Consider the 18 crystals of the CsCl type in the table below, whose density of states near the Fermi level and Fermi velocity have been obtained from AM05 calculations run in Elk. The calculations were done on structures relaxed beforehand with a separate method, PBEsol. The mean atomic mass is simply obtained from the formula of each crystal, not from the calculations.

| crystal | DOS within 0.2 eV of the Fermi level (states/eV per atom) | mean Fermi velocity (×10⁵ m/s) | mean atomic mass (u) |
|---|---|---|---|
| HfRu | 0.2 | 7.4 | 139.8 |
| AlRh | 0.3 | 5.7 | 64.9 |
| ZrRu | 0.3 | 7.0 | 96.1 |
| TaMo | 0.6 | 8.0 | 138.4 |
| FeCo | 0.7 | 3.8 | 57.4 |
| AlRu | 0.8 | 5.7 | 64.0 |
| LuZn | 0.8 | 4.1 | 120.2 |
| GaRu | 0.9 | 4.8 | 85.4 |
| LiZr | 1.0 | 3.3 | 49.1 |
| LaZn | 1.0 | 4.2 | 102.1 |
| WSi | 1.1 | 4.6 | 106.0 |
| HfAu | 1.2 | 4.0 | 187.7 |
| HfMn | 1.2 | 3.5 | 116.7 |
| HfIn | 1.2 | 3.8 | 146.7 |
| TiNi | 1.4 | 3.5 | 53.3 |
| HfCu | 1.5 | 2.6 | 121.0 |
| FePd | 1.5 | 2.7 | 81.1 |
| TiMo | 1.7 | 4.3 | 71.9 |

Of all the crystals in the table, TaMo has the highest Fermi velocity, 8.0 ×10⁵ m/s, and HfCu the lowest, 2.6 ×10⁵ m/s. There is a general tendency for the Fermi velocity to be lower in crystals whose density of states near the Fermi level is higher, even if not every pair follows it. TiMo and LiZr go against this tendency. TiMo has the higher density of states near the Fermi level (1.7 states/eV per atom against 1.0 states/eV per atom), yet its Fermi velocity is higher: 4.3 ×10⁵ m/s against 3.3 ×10⁵ m/s. Likewise, WSi has a higher density of states near the Fermi level than FeCo (1.1 states/eV per atom versus 0.7 states/eV per atom), but its Fermi velocity is higher, with 4.6 ×10⁵ m/s for WSi compared with 3.8 ×10⁵ m/s for FeCo. Among the crystals, 4 contain ruthenium. Their mean Fermi velocity is 6.2 ×10⁵ m/s, against 4.2 ×10⁵ m/s for the others.